### Computed minimum direct gaps for crystals that contain calcium

Here are the minimum direct gaps of 10 crystals that contain calcium, as obtained from MS2 calculations with GPAW. Before these calculations, the structures had been relaxed with PBEsol. The mean atomic mass follows from the formula alone and was not computed.

| crystal | structure | minimum direct gap (eV) | mean atomic mass (u) |
|---|---|---|---|
| CaAs2O6 | P-31m | 4.318 | 32 |
| Ca2AlSbO6 | Fm-3m | 3.237 | 32 |
| CaCdAsI | Pmm2 | 1.539 | 89 |
| CaHgAsI | Pmm2 | 1.598 | 111 |
| Ca2TiSnO6 | P4/mmm | 2.947 | 34 |
| CaZnAsI | Pmm2 | 1.741 | 77 |
| CaZr2SnO6 | P4/mmm | 2.801 | 44 |
| CaMgAsI | Pmm2 | 1.767 | 67 |
| CaZnHgTe3 | P3m1 | 0.699 | 115 |
| CaZn3O4 | P-43m | 1.512 | 38 |

- Of all entries, CaAs2O6 has the largest minimum direct gap (4.318 eV), while the minimum direct gap of CaZnHgTe3 is smallest (0.699 eV).
- There is a tendency for the mean atomic mass to be lower where the minimum direct gap is larger.
- The trend breaks for CaZnAsI and CaZn3O4. Although CaZnAsI has the larger minimum direct gap of the two (1.741 eV and 1.512 eV), its mean atomic mass is higher, at 77 u against 38 u.
- CaCdAsI and CaZn3O4 have nearly the same minimum direct gap (1.539 eV and 1.512 eV), but clearly different mean atomic masses: 89 u and 38 u.